Distance to the site's neighbours and maximum gap near the Fermi level for a set of aluminium-doped crystals

Listed here are 11 aluminium-doped crystals with their distance to the site's neighbours and maximum gap near the Fermi level, calculated with PBE in GPAW.

```
crystal    crystal structure                             defect  mean distance to neighbours (Å)  max. gap near the Fermi level (eV)
Si3Ge2                   R3m         Al-doped, cell of 40 atoms                             2.46                               0.244
BAs                        –  Al-doped, sheet, cell of 32 atoms                             2.36                               1.109
Ga3AsP2                 P3m1         Al-doped, cell of 24 atoms                             2.40                               0.956
Si7Ge5                    Cm         Al-doped, cell of 24 atoms                             2.45                               0.402
GaInS3                   R32         Al-doped, cell of 30 atoms                             2.46                               0.430
SiGe3                    R3m         Al-doped, cell of 28 atoms                             2.48                               0.223
TiSiO4                   I-4         Al-doped, cell of 24 atoms                             1.77                               4.139
Si4GeC5                I-4m2         Al-doped, cell of 50 atoms                             1.99                               1.349
Si3Ge7                   R3m         Al-doped, cell of 40 atoms                             2.48                               0.285
ZrTiGe2O8               Immm         Al-doped, cell of 36 atoms                             1.96                               1.508
GaAs                wurtzite         Al-doped, cell of 48 atoms                             2.48                               0.214
```

Al-doped TiSiO4 has the largest maximum gap near the Fermi level, at 4.139 eV, and Al-doped GaAs the smallest, at 0.214 eV. Crystals with a larger maximum gap near the Fermi level mostly have a smaller distance to the site's neighbours. The tendency does not hold for Al-doped GaInS3 and Al-doped Si7Ge5. Although the maximum gap near the Fermi level of Al-doped GaInS3 is larger (0.430 eV against 0.402 eV), its distance to the site's neighbours is larger (2.46 Å against 2.45 Å).